Calculations with LDA in GPAW gave the band gaps of the 6 crystals of space group P2/c that contain oxygen listed here. The crystal structures had been relaxed beforehand with r2SCAN. The column of mean atomic masses was obtained from the formulas, not from the calculations. Measured band gaps are usually larger than those obtained with LDA, and the values recorded here were read with this in mind.

```
crystal  mean atomic mass (u)  band gap (eV)
TaInO4                     60            3.5
NbInO4                     45            3.1
GeSnO4                     43            1.6
VInO4                      38            1.5
VGaO4                      31            1.3
Na3BiO4                    43            1.2
```

The crystals with the higher mean atomic mass generally also had the larger band gap. Not every crystal followed this tendency. Na3BiO4, with a mean atomic mass of 43 u, had a higher mean atomic mass than VInO4 (38 u), yet its band gap of 1.2 eV was smaller than the 1.5 eV of VInO4. The 3 crystals that contain indium had a mean band gap of 2.7 eV, the others a mean of 1.4 eV.